The table below lists the mean nearest-neighbour distance, band gap and interlayer binding energy of 6 sheets that contain tellurium, calculated with rev-vdW-DF2 in VASP 6.6.1.

| crystal | form | mean nearest-neighbour distance (Å) | band gap (eV) | binding energy of the two layers (J/m²) |
|---|---|---|---|---|
| CoTe2 | parallel, Te over a deeper Te | 2.54 | 0.000 | 0.66 |
| Ti2PTe2 | parallel, Te over P | 2.60 | 0.000 | 0.38 |
| GeSb2Te3S | turned 180°, Te over Sb | 2.91 | 0.000 | 0.33 |
| Ga2TeSe | turned 180°, Se over a hollow | 2.52 | 0.812 | 0.25 |
| MoTe2 | turned 180°, Te over Te | 2.73 | 1.097 | 0.23 |
| HgPbTe2 | parallel, Te over Te | 2.91 | 0.252 | 0.16 |

Where a crystal has a larger band gap than another, its interlayer binding energy is in most cases lower. An exception is found for Ga2TeSe and HgPbTe2: Ga2TeSe has the larger band gap of the two (0.812 eV against 0.252 eV), yet its interlayer binding energy is higher (0.25 J/m² against 0.16 J/m²).